Table of bulk modulus, Young's modulus and volume per atom for crystals that contain germanium

This table contains 15 crystals that contain germanium together with their bulk modulus, Young's modulus and volume per atom, each calculated with SevenNet-0 as implemented in SevenNet.

```
crystal       structure  bulk modulus (GPa)  Young's modulus (GPa)  volume per atom (Å³)
SiGe4SnN8            P1                 171                  205.4                11.921
Ca6GeSnO2        P4/mmm                  56                   78.5                21.951
Si3Ge3N8             R3                 220                  291.8                10.612
Ti2GeO6              C2                  17                   37.7                18.381
Cd2SiGeP4           I-4                  63                   57.3                22.459
Co2NiPdSi3Ge         Pm                 164                  130.5                13.040
SiGeSn2            P3m1                  47                   41.1                28.776
HfSi2GeO8            Pm                 247                  331.5                 9.545
Co2Pd2Si3Ge          Pm                 168                  125.3                13.652
NiPt3Si3Ge           Pm                 158                   89.5                14.911
ZrHfSiGeO8         Pmmm                 214                  250.3                11.116
CoNi7Si4Ge4          Pm                 152                   99.5                12.832
SiGe11             P3m1                  50                   46.9                23.422
HfSiGePbO8          P-1                 192                  233.5                11.109
Ge9Pb               R3m                  40                   25.9                25.786
```

The bulk modulus ranges from 17 GPa for Ti2GeO6 to 247 GPa for HfSi2GeO8. In general, the Young's modulus is higher where the bulk modulus is higher. Although the bulk modulus of Cd2SiGeP4 (63 GPa) is higher than that of Ca6GeSnO2 (56 GPa), the Young's modulus of Cd2SiGeP4 (57.3 GPa) is lower than that of Ca6GeSnO2 (78.5 GPa). The 12 crystals that contain silicon have a mean bulk modulus of 154 GPa, compared with 38 GPa for the others.